## Calculated Debye temperature and linear thermal expansion coefficient at 300 K of crystals that contain magnesium

This table lists the Debye temperature and linear thermal expansion coefficient at 300 K of 12 crystals that contain magnesium. All values were calculated with PBEsol in VASP 6.6.1.

| crystal | structure | elastic Debye temperature (K) | linear thermal expansion at 300 K (×10⁻⁶/K) |
|---|---|---|---|
| Mg2TeSe | I-42d | 208.04 | 3.7 |
| MgZnO2 | P3m1 | 467.62 | 4.2 |
| MgZn3S4 | P-43m | 340.80 | 5.9 |
| Mg2SiGeO6 | R3 | 793.79 | 7.0 |
| MgZnO2 | I4_1/amd | 659.06 | 12.2 |
| MgSO4 | Cmcm | 614.16 | 12.9 |
| MgTe2 | Pa-3 | 225.35 | 13.1 |
| Ba2Mg4Bi3As | Cm | 217.74 | 14.3 |
| Mg2Cu2SnSb | P-4m2 | 331.31 | 15.7 |
| CaMg3S4 | Pm-3m | 533.45 | 16.5 |
| KNa3Mg4Sb4 | I4mm | 226.59 | 23.7 |
| MgCd | Pmma | 243.31 | 24.9 |

Start with the extremes. MgCd has the largest linear thermal expansion coefficient at 300 K in the table, at 24.9 ×10⁻⁶/K. Mg2TeSe has the smallest, at 3.7 ×10⁻⁶/K. Look at the linear thermal expansion coefficient at 300 K and Debye temperature columns side by side. No clear trend appears in this set. Compare two groups. Group one: the 3 crystals that contain zinc, with a mean linear thermal expansion coefficient at 300 K of 7.4 ×10⁻⁶/K. Group two: the rest, with 14.6 ×10⁻⁶/K.